### Table of shear modulus, volume per atom, Poisson's ratio and bulk modulus for crystals of three elements

Below are shear modulus, volume per atom, Poisson's ratio and bulk modulus of 9 crystals of three elements. We calculated them with SIESTA 5.4.2 at the optB88-vdW level.

| crystal | structure | shear modulus (GPa) | volume per atom (Å³) | Poisson's ratio | bulk modulus (GPa) |
|---|---|---|---|---|---|
| RbZnCl3 | P6_3/mmc | 7.2 | 25.540 | 0.36 | 24 |
| InCuCl4 | C2/m | 7.7 | 23.608 | 0.36 | 25 |
| GeSeS | P2/m | 19.7 | 22.026 | 0.29 | 40 |
| WMoTe4 | P-6m2 | 31.6 | 26.872 | 0.24 | 49 |
| Mg4Se3S | Pm-3m | 46.0 | 20.369 | 0.21 | 63 |
| SrZnO2 | P4/mmm | 57.8 | 14.171 | 0.27 | 104 |
| CaTaO3 | cubic perovskite | 68.7 | 12.896 | 0.34 | 195 |
| BaTaO3 | cubic perovskite | 101.3 | 13.938 | 0.27 | 183 |
| Mg3ZnO4 | Pm-3m | 110.2 | 9.757 | 0.21 | 152 |

The volume per atom and the shear modulus tend to move in opposite directions. WMoTe4 and InCuCl4 go against this tendency. WMoTe4 has the larger volume per atom (26.872 Å³ against 23.608 Å³), but its shear modulus is higher (31.6 GPa against 7.7 GPa).